## Bulk modulus, mean nearest-neighbour distance and maximum zone-centre phonon frequency without LO shift of crystals that contain tellurium

For 6 crystals that contain tellurium, the bulk modulus, mean nearest-neighbour distance and maximum zone-centre phonon frequency without LO shift were calculated with PBEsol using GPAW, and the results are collected in the table below.

| crystal | bulk modulus (GPa) | mean nearest-neighbour distance (Å) | max. phonon at Γ, no LO shift (cm⁻¹) |
|---|---|---|---|
| InTe (rock salt) | 49.9 | 3.070 | 90 |
| Na2Ag2TeSe (P4mm) | 36.9 | 2.882 | 166 |
| Cd3Te2Se (Imm2) | 45.4 | 2.690 | 181 |
| ZnAlSbTe (R3m) | 51.9 | 2.623 | 320 |
| LiScTeS (Pmm2) | 54.8 | 2.501 | 414 |
| MoTeO6 (P4mm) | 180.3 | 1.843 | 950 |

If the crystals are sorted by mean nearest-neighbour distance, they fall in exactly the reverse order to that obtained when sorting by maximum zone-centre phonon frequency without LO shift, without exception. Of the crystals in the table, InTe has the largest mean nearest-neighbour distance (3.070 Å) and MoTeO6 the smallest mean nearest-neighbour distance (1.843 Å).